Crystals that contain sodium: net spin moment per atom and band gap

In VASP, with r2SCAN+rVV10, the net spin moment per atom and band gap were calculated for 8 crystals that contain sodium, and the table reports the results. Structures used here come from an earlier relaxation with PBEsol. Mean atomic masses in the table follow directly from the formulas and are not results of the calculations.

\begin{tabular}{lrrrr}
\hline
crystal & structure & net moment per atom (μB) & band gap (eV) & mean atomic mass (u) \\
\hline
NaMnO2 & P-1 & 0.00 & 1.97 & 27.48 \\
Na2FeO3 & Cmc2\_1 & 0.00 & 0.69 & 24.97 \\
Na2MnF4 & I4/mmm & 0.00 & 2.01 & 25.27 \\
NaTiO2 & R-3m & 0.16 & 0.00 & 25.71 \\
Na4IrRuO6 & C2 & 0.25 & 0.37 & 40.10 \\
NaLiMn3O6 & C2 & 0.45 & 0.64 & 26.43 \\
NaPrS2 & R-3m & 0.50 & 0.00 & 57.01 \\
NaCrS2 & R-3m & 0.75 & 1.74 & 34.78 \\
\hline
\end{tabular}

The 5 crystals that contain oxygen have a mean net spin moment per atom of 0.17 μB, the others one of 0.42 μB. In general, a higher mean atomic mass goes with a larger net spin moment per atom in this table. Compare NaMnO2 and NaTiO2. Although the mean atomic mass of NaMnO2 is higher (27.48 u against 25.71 u), its net spin moment per atom (0.00 μB) is smaller than the 0.16 μB of NaTiO2.